The table gives mean nearest-neighbour distance, band gap and density of 10 crystals of space group Cmcm. These are calculated values, obtained with PBE in VASP 6.6.1.

| crystal | mean nearest-neighbour distance (Å) | band gap (eV) | density (g/cm³) |
|---|---|---|---|
| NaLiH4Cl2O2 | 1.4750 | 5.149 | 1.7 |
| Ti2Pd3 | 2.6451 | 0.000 | 8.8 |
| Na2AgAs | 2.8032 | 0.707 | 4.1 |
| RbHO | 1.5737 | 2.878 | 3.1 |
| InPb2N | 2.6501 | 0.000 | 9.3 |
| LiMgVO4 | 1.8086 | 3.339 | 3.1 |
| Na2AgSb | 2.9633 | 0.628 | 4.3 |
| Mn3Ga | 2.4745 | 0.000 | 7.8 |
| CuAgS | 2.3298 | 0.255 | 5.9 |
| ZnSn2O5 | 2.0364 | 0.809 | 5.8 |

The trend is negative. Crystals whose mean nearest-neighbour distance is larger usually show a smaller band gap. An exception: Na2AgAs has a larger mean nearest-neighbour distance than Mn3Ga (2.8032 Å, 2.4745 Å), but a larger band gap (0.707 eV, 0.000 eV). Na2AgSb has the largest mean nearest-neighbour distance in the table, at 2.9633 Å. NaLiH4Cl2O2 has the smallest, at 1.4750 Å.

Measured volumes are usually slightly smaller than those from PBE. The calculated densities are then slightly too low.